**Crystals that contain zirconium, with computed volume per atom, minimum direct gap and formation energy**

The table below lists the volume per atom, minimum direct gap and formation energy of 11 crystals that contain zirconium, as calculated with vdW-DF in SIESTA.

| crystal | volume per atom (Å³) | minimum direct gap (eV) | formation energy (eV/atom) |
|---|---|---|---|
| Zr2HfTiSe8 (Amm2) | 29.0 | 0.66 | −1.258 |
| CaZrSeC (P3m1) | 27.3 | 1.08 | −0.675 |
| ZrCdSeC (P3m1) | 24.5 | 1.13 | −0.100 |
| Zr3HfS8 (P-4m2) | 21.8 | 0.93 | −1.587 |
| Ca2ZrO4 (I4/mmm) | 15.0 | 3.41 | −3.461 |
| Sr2ZrTiO6 (Fm-3m) | 13.7 | 2.36 | −3.526 |
| Ca2ZrTiO6 (Fm-3m) | 13.2 | 2.41 | −3.408 |
| Zr2CN4 (P-3m1) | 13.1 | 2.31 | −1.332 |
| Mg2ZrTiO6 (Fm-3m) | 12.8 | 1.21 | −2.769 |
| ZrO2 (P4_2/nmc) | 12.0 | 4.02 | −3.615 |
| ZrSiO4 (I4_1/amd) | 11.4 | 4.57 | −3.216 |

On the whole, a larger minimum direct gap is accompanied by a smaller volume per atom, though some exceptions occur. An exception to this is found in Ca2ZrO4 and Mg2ZrTiO6. The minimum direct gap of Ca2ZrO4 is larger (3.41 eV against 1.21 eV), yet its volume per atom is larger, at 15.0 Å³ compared with 12.8 Å³.